# Crystals of two elements: maximum zone-centre phonon frequency without LO shift and basal-plane Drude plasma energy

Calculated values, r2SCAN in the unnamed code: maximum zone-centre phonon frequency without LO shift and basal-plane Drude plasma energy for 8 crystals of two elements, one row per crystal.

```
crystal  structure  max. phonon at Γ, no LO shift (cm⁻¹)  basal-plane Drude plasma energy (eV)
PdTe     NiAs type                                165.72                                   5.1
AlRu     CsCl type                                323.07                                   8.0
Ta2B     CdI2 type                                645.57                                   5.4
ZrTe     NiAs type                                189.92                                   2.7
Hf2Cu       I4/mmm                                162.96                                   3.7
Al3Pd2       P-3m1                                337.90                                   6.3
Al3Cu2       P-3m1                                360.10                                   6.4
CsO2        I4/mmm                               1207.50                                   1.3
```

- I get the lowest basal-plane Drude plasma energy for CsO2 (1.3 eV) and the highest basal-plane Drude plasma energy for AlRu (8.0 eV).
- I find no clear relation between the maximum zone-centre phonon frequency without LO shift and the basal-plane Drude plasma energy in this table.
- Taking only the 3 crystals that contain aluminium, I get a mean basal-plane Drude plasma energy of 6.9 eV. The others give 3.6 eV.